## Calculated mean nearest-neighbour distance and surface energy: films with (10-10) faces

The mean nearest-neighbour distance and surface energy in the following table are calculated values. They were obtained with MACE-MPA-0 in MACE for 9 films with (10-10) faces.

```
crystal          crystal structure    film  mean nearest-neighbour distance (Å)  surface energy (J/m²)
Cr2GaC(10-10)             P6_3/mmc   9.8 Å                                2.100                   2.42
Pd2Si(10-10)                 P-62m  11.3 Å                                2.446                   1.42
CoPd(10-10)                   R-3m   4.6 Å                                2.449                   1.64
CoSn(10-10)                 P6/mmm  15.3 Å                                2.566                   1.41
In3Ni2(10-10)                P-3m1   7.7 Å                                2.603                   1.06
Ti3Al2Mo(10-10)              P-3m1   7.7 Å                                2.669                   1.97
ScAuGe(10-10)               P6_3mc  14.9 Å                                2.693                   1.26
ZnAl2(10-10)             CdI2 type  12.1 Å                                2.748                   0.78
HgTe(10-10)               wurtzite  12.0 Å                                2.827                   0.08
```

The highest surface energy in the table belongs to Cr2GaC(10-10) and the lowest surface energy to HgTe(10-10). In most cases, the crystals whose mean nearest-neighbour distance is larger are those whose surface energy is lower. One exception is Ti3Al2Mo(10-10), whose mean nearest-neighbour distance of 2.669 Å is larger than the 2.446 Å of Pd2Si(10-10), whilst its surface energy, 1.97 J/m², is higher than 1.42 J/m².